Here are 6 crystals of space group C2/m that contain platinum together with their net spin moment per atom and density of states near the Fermi level. These values are calculated, not measured: the method is LDA, and the program is SIESTA.

```
crystal     net moment per atom (μB)  DOS within 0.2 eV of the Fermi level (states/eV per atom)
VPt2S6                          0.13                                                       0.43
VPt2Te6                         0.20                                                       0.63
VPt2Se6                         0.15                                                       0.52
VPt2Te2Se4                      0.17                                                       0.58
FeCoPt                          1.48                                                       1.11
Ni6Pt                           0.56                                                       1.66
```

If we sort by density of states near the Fermi level, Ni6Pt comes out on top with 1.66 states/eV per atom and VPt2S6 ends up last with 0.43 states/eV per atom. As a rule, net spin moment per atom and density of states near the Fermi level move together in this table. A larger net spin moment per atom tends to come with a higher density of states near the Fermi level, though not in every case. A departure from this is found for FeCoPt and Ni6Pt. Although the net spin moment per atom of FeCoPt is larger (1.48 μB versus 0.56 μB), its density of states near the Fermi level is lower (1.11 states/eV per atom versus 1.66 states/eV per atom). In the sequence VPt2S6 0.43 states/eV per atom, VPt2Se6 0.52 states/eV per atom, VPt2Te6 0.63 states/eV per atom, only one element is replaced by the next one down its group, and each step raises the density of states near the Fermi level.